## Table of maximum atomic spin moment and gap between filled and empty levels for point defects in crystals that contain magnesium

Below are the maximum atomic spin moment and gap between filled and empty levels for 13 point defects in crystals that contain magnesium. I computed every value with mBJ in VASP. The structures are not relaxed at this level. I took them from an r2SCAN relaxation done beforehand.

```
crystal	crystal structure	defect	max. spin moment of an atom (μB)	gap between filled and empty levels (eV)
MgSnN2	R3m	C-doped, cell of 28 atoms	0.514	0.00
Ca3LiMgB3N6	R-3m	O-doped, cell of 28 atoms	0.194	1.60
MgSiN2	Pna2_1	12.5% Sb	0.201	1.20
Mg2TiSiO6	R3	Ti vacancy, cell of 39 atoms	0.731	0.00
Mg2Zn4Se3S3	P3m1	Ga-doped, cell of 36 atoms	0.345	0.28
Mg4CdO5	I-4m2	10% N	0.556	3.01
Na2MgC2O6	R-3	B-doped, cell of 44 atoms	0.343	1.58
MgO	rock salt	Ni-doped, cell of 54 atoms	1.775	5.35
MgZnCdO3	Cm	25% Ag	0.372	0.59
MgH2	rutile	In-doped, cell of 48 atoms	0.369	0.00
Mg2OsH6	Fm-3m	Sc-doped, cell of 72 atoms	0.333	0.00
KMgF3	cubic perovskite	K vacancy, cell of 39 atoms	0.052	0.00
Mg2AlIN2	I-4m2	I vacancy, cell of 29 atoms	0.014	1.30
```

There is no clear trend linking the maximum atomic spin moment to the gap between filled and empty levels across these rows. The 5 crystals that contain oxygen have a mean gap between filled and empty levels of 2.11 eV, the others one of 0.55 eV.